# Refractive index at 193 nm, reflectance at 589 nm and extinction coefficient at 589 nm for a set of crystals of three elements

The table below lists the refractive index at 193 nm, reflectance at 589 nm and extinction coefficient at 589 nm of 10 crystals of three elements, all calculated with r2SCAN in VASP 6.6.1. The geometries used here come from an earlier relaxation with PBEsol.

| crystal | refractive index at 193 nm | reflectance at 589 nm (%) | extinction coefficient at 589 nm |
|---|---|---|---|
| LuYO3 (Pnma) | 2.873 | 12.29 | 0.0 |
| NaHS (Pmc2_1) | 2.199 | 6.71 | 0.0 |
| TiAlRu6 (Pmm2) | 0.909 | 66.49 | 4.8 |
| TiAlAg6 (Pmm2) | 1.115 | 62.39 | 4.1 |
| KHS (Pmc2_1) | 1.989 | 5.30 | 0.0 |
| TiAlCu6 (Pmm2) | 1.242 | 54.48 | 3.2 |
| Ge4Te3Se (Pm) | 1.418 | 68.01 | 5.0 |
| CuInS2 (I-42d) | 2.301 | 29.23 | 0.7 |
| TiAlNi6 (Pmm2) | 1.330 | 59.95 | 3.8 |
| LaLuO3 (Pnma) | 2.521 | 13.20 | 0.0 |

The refractive index at 193 nm is highest for LuYO3, at 2.873, and lowest for TiAlRu6, at 0.909. On the whole, a higher extinction coefficient at 589 nm goes along with a lower refractive index at 193 nm in this set.

The trend breaks for Ge4Te3Se relative to TiAlAg6, where a higher extinction coefficient at 589 nm (5.0 rather than 4.1) comes with a refractive index at 193 nm that is higher, namely 1.418 rather than 1.115. The same happens with CuInS2 and KHS, where CuInS2 has a higher extinction coefficient at 589 nm of 0.7 against 0.0 for KHS and still ends up with a higher refractive index at 193 nm, 2.301 as opposed to 1.989. The 4 crystals that contain titanium have a mean refractive index at 193 nm of 1.149, against 2.217 for the rest.